Volume per atom and density for a set of crystals that contain oxygen

Using MACE with MACE-MPA-0+D3(BJ), we obtained the volume per atom and density of 12 crystals that contain oxygen, listed below. The mean atomic mass comes from the formula alone and needs no calculation.

```
crystal	structure	mean atomic mass (u)	volume per atom (Å³)	density (g/cm³)
MgGeO3	R-3	28.99	9.862	4.9
AlCuO2	P6_3/mmc	30.63	10.067	5.1
Ca2SiO4	I4/mmm	24.61	10.663	3.8
MgGa4CdO8	F-43m	38.83	11.128	5.8
GaCuO2	P6_3/mmc	41.32	11.174	6.1
LaGaO3	R-3c	51.33	11.894	7.2
SrLi2TaNbO7	P4/mmm	40.61	12.050	5.6
HfTiO4	I-4m2	48.39	12.809	6.3
TiSi2O6	C2	22.23	14.402	2.6
Ba3Hf2SnO9	P4/mmm	68.78	14.547	7.9
Ba3SrNb2O9	P-3m1	55.29	15.977	5.7
Ba2LaSbO6	R-3	63.13	16.286	6.4
```

In this set, the density spans 2.6 g/cm³ (TiSi2O6) to 7.9 g/cm³ (Ba3Hf2SnO9). Crystals with a higher density tend to have a higher mean atomic mass as well. For GaCuO2 and Ba3SrNb2O9 the pattern is reversed: GaCuO2 leads in density (6.1 g/cm³ against 5.7 g/cm³), yet its mean atomic mass is lower (41.32 u against 55.29 u). The lower density of Ba3SrNb2O9 compared with GaCuO2 follows from its volume per atom of 15.977 Å³ against 11.174 Å³, which outweighs its heavier atoms. The 3 crystals that contain barium have a mean density of 6.7 g/cm³, compared with 5.3 g/cm³ for the rest.